Band gap and Young's modulus for a set of crystals that contain strontium

Calculated values of band gap and Young's modulus are reported here for 8 crystals that contain strontium. All calculations used PBE as implemented in VASP.

| crystal | structure | band gap (eV) | Young's modulus (GPa) |
|---|---|---|---|
| SrCa3 | Cu3Au type | 0.000 | 19.8 |
| SrZrAg2Se4 | Cmm2 | 0.993 | 29.1 |
| Sr4Sb2O | I4/mmm | 0.985 | 67.8 |
| Sr2PtSO6 | I4/m | 1.371 | 114.9 |
| Sr2TiPbO6 | Fm-3m | 1.647 | 174.8 |
| Sr2ScTaO6 | C2/m | 3.367 | 197.0 |
| Sr2MgMoO6 | Fm-3m | 2.048 | 199.2 |
| SrHf2SnO6 | P4/mmm | 2.954 | 227.6 |

The data show a tendency for Young's modulus to increase with band gap: entries with a larger band gap mostly have a higher Young's modulus. Compared with Sr4Sb2O, SrZrAg2Se4 has a larger band gap (0.993 eV against 0.985 eV) but a lower Young's modulus (29.1 GPa against 67.8 GPa), contrary to the tendency.